Maximum gap near the Fermi level, outward shift of the neighbours and maximum shift of a host atom of point defects in crystals that contain cadmium

For this report, 17 point defects in crystals that contain cadmium were studied. Their maximum gap near the Fermi level, outward shift of the neighbours and maximum shift of a host atom, as calculated with PBE in VASP 6.6.1, are shown in the table.

<table>
<tr><th>crystal</th><th>crystal structure</th><th>defect</th><th>max. gap near the Fermi level (eV)</th><th>mean outward shift of neighbours (Å)</th><th>max. shift of a host atom (Å)</th></tr>
<tr><td>ZnCdW2O8</td><td>P2</td><td>O vacancy (site 2 of 4), cell of 23 atoms</td><td>1.453</td><td>−0.232</td><td>0.9</td></tr>
<tr><td>Zn3Cd3TeS5</td><td>P3m1</td><td>S vacancy (site 1 of 5), cell of 35 atoms</td><td>0.257</td><td>0.072</td><td>0.8</td></tr>
<tr><td>MgCdSn2O6</td><td>Cm</td><td>O vacancy (site 2 of 6), cell of 29 atoms</td><td>1.581</td><td>−0.218</td><td>0.8</td></tr>
<tr><td>Cd4Se3S</td><td>P-43m</td><td>Se vacancy, cell of 31 atoms</td><td>1.044</td><td>−0.146</td><td>0.7</td></tr>
<tr><td>Zn5CdSeS5</td><td>P3m1</td><td>S vacancy (site 1 of 5), cell of 35 atoms</td><td>1.386</td><td>−0.056</td><td>0.7</td></tr>
<tr><td>Cd3Te2Se</td><td>P3m1</td><td>Cd vacancy (next to 4 Te), cell of 23 atoms</td><td>0.429</td><td>−0.246</td><td>0.3</td></tr>
<tr><td>Cd2HgTe3</td><td>I-4m2</td><td>Hg vacancy, cell of 29 atoms</td><td>0.367</td><td>−0.243</td><td>0.2</td></tr>
<tr><td>CdTe</td><td>zinc blende</td><td>Cd vacancy, cell of 31 atoms</td><td>0.717</td><td>−0.236</td><td>0.2</td></tr>
<tr><td>MgZn2CdSe4</td><td>P-42m</td><td>Cd-on-Zn antisite, cell of 32 atoms</td><td>1.223</td><td>0.160</td><td>0.2</td></tr>
<tr><td>MgZnCd2Te4</td><td>Cm</td><td>Cd-on-Zn antisite, cell of 32 atoms</td><td>1.034</td><td>0.149</td><td>0.2</td></tr>
<tr><td>Mg3Cd3Te2SeS3</td><td>P31m</td><td>Se-on-Te antisite, cell of 36 atoms</td><td>1.053</td><td>−0.149</td><td>0.2</td></tr>
<tr><td>Zn4CdSeS4</td><td>R3m</td><td>Cd-on-Zn antisite (site 3 of 4), cell of 30 atoms</td><td>0.707</td><td>0.152</td><td>0.2</td></tr>
<tr><td>ZnCdSeS</td><td>Cm</td><td>Se-on-Cd antisite (site 1 of 3), cell of 36 atoms</td><td>0.867</td><td>0.048</td><td>0.1</td></tr>
<tr><td>ZnCdC2O6</td><td>R-3</td><td>Zn-on-Cd antisite, cell of 40 atoms</td><td>3.026</td><td>−0.132</td><td>0.1</td></tr>
<tr><td>MgZnCdO3</td><td>P3m1</td><td>Cd vacancy, cell of 23 atoms</td><td>1.262</td><td>0.102</td><td>0.1</td></tr>
<tr><td>Zn3Cd3Se2S4</td><td>P3m1</td><td>S-on-Se antisite (next to 1 Cd and 3 Zn), cell of 36 atoms</td><td>0.649</td><td>−0.089</td><td>0.1</td></tr>
<tr><td>MgCdTe2</td><td>R3m</td><td>Mg-on-Cd antisite, cell of 28 atoms</td><td>1.372</td><td>−0.044</td><td>0.0</td></tr>
</table>

The outward shift of the neighbours and the maximum gap near the Fermi level do not seem to be related in any clear way for these crystals. Among these crystals, the maximum gap near the Fermi level is largest for the Zn-on-Cd antisite in ZnCdC2O6 (3.026 eV) and smallest for the S vacancy in Zn3Cd3TeS5 (0.257 eV).